Each of the 9 point defects in crystals that contain sulfur in the table has its density of states near the Fermi level and defect formation energy listed, as calculated with rev-vdW-DF2 in VASP.

```
crystal,crystal structure,defect,DOS within 0.4 eV of the Fermi level (states/eV per atom),defect formation energy (eV)
CoSO,P3m1,"B interstitial, cell of 28 atoms",0.6,-3.566
TiPtS4,P-3m1,"Ti-on-Pt antisite, cell of 24 atoms",0.2,-2.422
ZrWSeS3,P3m1,"S-on-Se antisite, cell of 24 atoms",0.2,-0.657
HfTiSe2S2,Pm,"S vacancy (next to 1 Hf and 2 Ti), cell of 23 atoms",0.4,2.587
NbSnS4,P3m1,"Sn vacancy, cell of 23 atoms",0.4,3.004
TaWS4,P-6m2,"S vacancy (next to 3 Ta), cell of 23 atoms",0.2,3.048
TiMoS4,P-6m2,"S vacancy (next to 3 Mo), cell of 23 atoms",0.3,3.459
TiMo3S8,P-6m2,"Mo-on-S antisite (site 2 of 4), cell of 36 atoms",0.2,3.747
NbMoSe2S2,P-6m2,"S-on-Mo antisite, cell of 24 atoms",0.6,4.330
```

For these crystals, the defect formation energy and the density of states near the Fermi level show no evident connection. Of all entries, the S-on-Mo antisite in NbMoSe2S2 has the highest defect formation energy (4.330 eV) and the B interstitial in CoSO the lowest defect formation energy (−3.566 eV). Of the crystals in the table, 3 contain molybdenum. Their mean defect formation energy is 3.845 eV, and that of the others is 0.332 eV. We treat the defects as neutral, with energies for atoms exchanged with the pure elements.